For 9 crystals that contain nitrogen we have calculated the mean nearest-neighbour distance and density with PBE, and the runs were done in Quantum ESPRESSO 7.5. The results are tabulated below.

```
crystal    structure  mean nearest-neighbour distance (Å)  density (g/cm³)
InBPN           P3m1                                1.828             5.01
AlGa2N3       Cmc2_1                                1.923             5.06
ZrTi2V2N5       Immm                                2.092             6.08
Nb4CN3          Pmm2                                2.202             8.16
Hf4N3            R3m                                2.255            13.39
Zr3N          P6_322                                2.268             6.52
Zr3C2N          Immm                                2.329             6.77
SrZrN2          R-3m                                2.375             5.84
Sr3PN          Pm-3m                                2.745             3.92
```

The highest density in the table belongs to Hf4N3 (13.39 g/cm³), and the lowest to Sr3PN (3.92 g/cm³). Sorting by density does not bring the mean nearest-neighbour distance into any recognisable order here.